Calculations with MACE at the MACE-MPA-0 level have now been completed for 11 crystals of three elements, and the table gives their density, formation energy and mean nearest-neighbour distance.

| crystal | structure | density (g/cm³) | formation energy (eV/atom) | mean nearest-neighbour distance (Å) |
|---|---|---|---|---|
| Zr2Ti3N5 | R-3m | 6.2 | −1.72 | 2.1728 |
| Hf2CN | R-3m | 13.1 | −1.48 | 2.2639 |
| HgSO4 | F-43m | 3.1 | −1.06 | 1.6028 |
| Mg4Sb2O | I4/mmm | 4.4 | −1.01 | 2.3927 |
| Na2ZnS2 | Ibam | 2.7 | −0.99 | 2.5421 |
| LiAgO2 | R-3m | 5.7 | −0.72 | 2.1988 |
| ZrNbSi2 | Pmmm | 5.9 | −0.42 | 2.6642 |
| AlIn3As4 | P-43m | 5.0 | −0.29 | 2.5691 |
| LiCo2Sn | Heusler | 7.6 | −0.04 | 2.5808 |
| Mn2FeCo2 | I4/mmm | 8.7 | 0.03 | 2.4091 |
| Ge5Sn2Pb | P3m1 | 5.9 | 0.13 | 2.6007 |

Where the mean nearest-neighbour distance is larger, the formation energy is usually higher too. The trend does not hold for ZrNbSi2 and Mn2FeCo2. Although ZrNbSi2 has the larger mean nearest-neighbour distance (2.6642 Å against 2.4091 Å), its formation energy is lower: −0.42 eV/atom against 0.03 eV/atom. Among these crystals, Ge5Sn2Pb has the highest formation energy (0.13 eV/atom) and Zr2Ti3N5 the lowest (−1.72 eV/atom). Although Zr2Ti3N5 and LiAgO2 have nearly the same mean nearest-neighbour distance (2.1728 Å and 2.1988 Å), their formation energies differ clearly, at −1.72 eV/atom and −0.72 eV/atom.